## Computed defect formation energy and density of states near the Fermi level: lead vacancies in crystals that contain lead

Listed below are 6 lead vacancies in crystals that contain lead together with their defect formation energy and density of states near the Fermi level. All values were calculated with PBE using the unnamed plane-wave code.

```
crystal     crystal structure                                       defect  defect formation energy (eV)  DOS within 0.4 eV of the Fermi level (states/eV per atom)
SiGe2Pb                Pmn2_1                 Pb vacancy, cell of 31 atoms                         1.322                                                      0.282
Ge3Pb                   P-4m2                 Pb vacancy, cell of 31 atoms                         1.760                                                      0.313
GePb3C2                  P3m1   Pb vacancy (next to 1 C), cell of 23 atoms                        -0.379                                                      0.321
GaHg2PtPb2               R-3m                 Pb vacancy, cell of 23 atoms                         0.927                                                      0.426
GePb2                   I-4m2  Pb vacancy (next to 4 Ge), cell of 29 atoms                         1.052                                                      0.451
Ti2CdPb                I4/mmm                 Pb vacancy, cell of 31 atoms                         1.592                                                      1.048
```

Of all crystals in the table, the Pb vacancy in GePb3C2 has the lowest defect formation energy (-0.379 eV) and the Pb vacancy in Ge3Pb the highest (1.760 eV). The density of states near the Fermi level cannot be told from the defect formation energy here, since no clear relation between the two is found.

The energies listed are for neutral defects. Atoms removed or added are exchanged with the pure elements.